The maximum atomic spin moment and band gap of 12 crystals that contain rubidium were computed with PBE. CP2K 2026.2 was used for all runs, and the table shows the results.

```
crystal	structure	max. spin moment of an atom (μB)	band gap (eV)
Rb2MnTe2	Ibam	4.754	1.2
Rb2MnAuCl6	P-3m1	4.429	0.0
RbVF3	cubic perovskite	3.040	1.8
RbYCr2O6	P4/mmm	2.173	0.0
RbNiP3O9	R3	1.753	2.0
Rb4MoSe2S2	Cmm2	1.634	0.3
Rb4MoSeS3	R3m	1.612	0.3
Rb4MoS4	P-43m	1.589	0.3
RbK3Ni2O4	Amm2	1.164	1.0
RbKNiO2	Cmcm	1.158	1.1
Rb2NiO2	I4/mmm	1.151	1.2
Rb3KNiHgO4	Amm2	1.123	1.4
```

Of all crystals in the table, Rb2MnTe2 has the largest maximum atomic spin moment and Rb3KNiHgO4 the smallest. The data give no clear trend between the maximum atomic spin moment and the band gap. The 5 crystals that contain nickel have a mean maximum atomic spin moment of 1.270 μB. The others have a mean of 2.747 μB.